For 8 crystals of the CsCl type, the table gives the lattice parameters a. These are calculated values, obtained with PBE in VASP 6.6.1. The mean atomic mass is included for reference and follows from the formula, not from any calculation.

```json
[
  {"crystal": "InSe", "a (Å)": 3.63, "mean atomic mass (u)": 96.90},
  {"crystal": "BP", "a (Å)": 2.73, "mean atomic mass (u)": 20.89},
  {"crystal": "AuRu", "a (Å)": 3.17, "mean atomic mass (u)": 149.02},
  {"crystal": "BAs", "a (Å)": 2.94, "mean atomic mass (u)": 42.87},
  {"crystal": "RbIr", "a (Å)": 4.26, "mean atomic mass (u)": 138.84},
  {"crystal": "BN", "a (Å)": 2.32, "mean atomic mass (u)": 12.41},
  {"crystal": "RbRe", "a (Å)": 3.74, "mean atomic mass (u)": 135.84},
  {"crystal": "KTi", "a (Å)": 4.02, "mean atomic mass (u)": 43.48}
]
```

Of all the crystals listed, RbIr has the largest lattice parameter a (4.26 Å) and BN the smallest (2.32 Å). The mean atomic mass and the lattice parameter a tend to move in the same direction here, so crystals with a higher mean atomic mass generally have a larger lattice parameter a. Compare AuRu and KTi. The mean atomic mass is higher for AuRu (149.02 u against 43.48 u), but the lattice parameter a of AuRu is smaller (3.17 Å against 4.02 Å), contrary to the trend. With almost equal mean atomic mass (42.87 u for BAs, 43.48 u for KTi), these two still differ clearly in lattice parameter a: 2.94 Å against 4.02 Å. Along BN 2.32 Å, BP 2.73 Å, BAs 2.94 Å, where one element moves down its group and the rest stays the same, the lattice parameter a goes up at every step.